Mean nearest-neighbour distance and surface energy of films that contain cobalt

For 17 films that contain cobalt, the mean nearest-neighbour distance and surface energy were calculated with EAM, using LAMMPS. The results are given in the following table.

| crystal | crystal structure | film | mean nearest-neighbour distance (Å) | surface energy (J/m²) |
|---|---|---|---|---|
| Ta2Co(101) | I4/mcm | 7.6 Å | 2.56 | 2.3 |
| AlCoAgPt(110) | F-43m | 6.4 Å | 2.54 | 1.4 |
| CoNiPt(100) | Imm2 | 5.3 Å | 2.51 | 2.6 |
| CoNiCu(010) | Imm2 | 5.4 Å | 2.50 | 1.8 |
| CoNi3Pd2(010) | Amm2 | 7.5 Å | 2.50 | 1.7 |
| CoCu3(110) | Pmmm | 4.1 Å | 2.49 | 1.6 |
| Fe2CoNi2(110) | I4/mmm | 7.0 Å | 2.49 | 1.8 |
| Al6Co(100) | C2/m | 12.9 Å | 2.48 | 1.3 |
| Co2Ni2Pt(11-20) | R3m | 3.9 Å | 2.47 | 2.4 |
| CoCu(11-20) | WC type | 6.2 Å | 2.47 | 2.0 |
| FeCo2Ni4(11-20) | R-3m | 3.7 Å | 2.45 | 2.1 |
| FeCoNi(100) | Imm2 | 5.0 Å | 2.45 | 2.0 |
| Fe2CoPt(001) | Cmcm | 8.1 Å | 2.44 | 2.3 |
| Fe3Co2(010) | Fmmm | 6.0 Å | 2.44 | 1.7 |
| FeCo(010) | Cmmm | 8.1 Å | 2.43 | 1.8 |
| Al2CoNi(110) | P4/mmm | 6.0 Å | 2.43 | 2.5 |
| Fe2CoNi(110) | Pmmm | 4.1 Å | 2.41 | 1.6 |

Of the crystals in the table, Ta2Co(101) had the largest mean nearest-neighbour distance, at 2.56 Å, and Fe2CoNi(110) the smallest, at 2.41 Å. For these crystals, the mean nearest-neighbour distance was not a useful guide to the surface energy, as the two showed no clear relation.